# Results for crystals of space group Pa-3: lattice parameter a and formation energy

The table lists lattice parameter a and formation energy for 14 crystals of space group Pa-3, calculated with LDA in VASP 6.6.1. The atomic mass column is taken from the formula and was not calculated.

```
crystal  a (Å)  formation energy (eV/atom)  mean atomic mass (u)
RuO2      4.79                     -1.4350                 44.36
IrO2      4.85                     -1.1409                 74.74
PbO2      5.33                     -1.1778                 79.73
MnS2      5.40                     -0.7198                 39.69
SiS2      5.67                     -0.3933                 30.74
MnSe2     5.75                     -0.3662                 70.96
RuSe2     5.89                     -0.5092                 86.34
PdAs2     5.95                     -0.3780                 85.42
CuSe2     5.99                     -0.1133                 73.83
PdSe2     6.10                     -0.3117                 88.12
PtSe2     6.11                     -0.2583                117.67
TaSe2     6.28                     -0.3682                112.96
GaAs      6.87                     -0.1953                 72.32
SnSe2     6.92                     -0.2068                 92.22
```

Crystals with a larger lattice parameter a mostly have a higher formation energy. The comparison between TaSe2 and CuSe2 breaks the pattern. The lattice parameter a is 6.28 Å for TaSe2 and 5.99 Å for CuSe2, but the formation energy of TaSe2, -0.3682 eV/atom, is lower than the -0.1133 eV/atom found for CuSe2. The lattice parameter a ranges from 4.79 Å for RuO2 to 6.92 Å for SnSe2.